Calculated mean nearest-neighbour distance, density and band gap of crystals that contain nitrogen

For 16 crystals that contain nitrogen, the mean nearest-neighbour distance, density and band gap were calculated with LDA, using CP2K, and are collected in the following table.

| crystal | structure | mean nearest-neighbour distance (Å) | density (g/cm³) | band gap (eV) |
|---|---|---|---|---|
| Hg3NF3 | Pm-3m | 2.3697 | 10.49 | 0.0 |
| Mo2PN | P-6m2 | 2.2500 | 8.37 | 0.0 |
| InN | zinc blende | 2.1493 | 7.00 | 0.0 |
| YScInN3 | P2/m | 2.2872 | 6.48 | 1.0 |
| Ga4InN5 | Imm2 | 1.9543 | 6.44 | 1.1 |
| Y6ScInN8 | C2/m | 2.3462 | 6.25 | 0.4 |
| Sc3Ga2InN6 | C2 | 2.1525 | 6.16 | 1.6 |
| AlIn5AsPN4 | Cm | 2.1435 | 6.11 | 0.0 |
| MgGeN2 | R-3m | 2.0606 | 5.61 | 2.5 |
| Ge3N4 | P31c | 1.8096 | 5.42 | 2.8 |
| Ti3NO3 | R-3m | 1.9132 | 4.70 | 0.0 |
| Sc2AlInN4 | P-4m2 | 2.0223 | 4.53 | 1.8 |
| Ca2IN | R-3m | 2.6479 | 4.27 | 2.1 |
| ScBN2 | Pmn2_1 | 1.6409 | 4.13 | 0.7 |
| BC2N | Pmm2 | 1.5337 | 3.55 | 1.7 |
| AlBPN | R3m | 1.7540 | 3.07 | 0.7 |

Where the density is higher, the mean nearest-neighbour distance is mostly larger too. Against this tendency, Ga4InN5 has a higher density than Ca2IN (6.44 g/cm³ against 4.27 g/cm³) and still a smaller mean nearest-neighbour distance (1.9543 Å against 2.6479 Å). The 3 crystals that contain boron have a mean density of 3.58 g/cm³, and the others one of 6.29 g/cm³. The density ranges from 3.07 g/cm³ for AlBPN to 10.49 g/cm³ for Hg3NF3. With LDA, band gaps are usually found to be smaller than the measured values. It should be kept in mind that these calculations do not establish whether every crystal listed can be made. Some are known only on paper.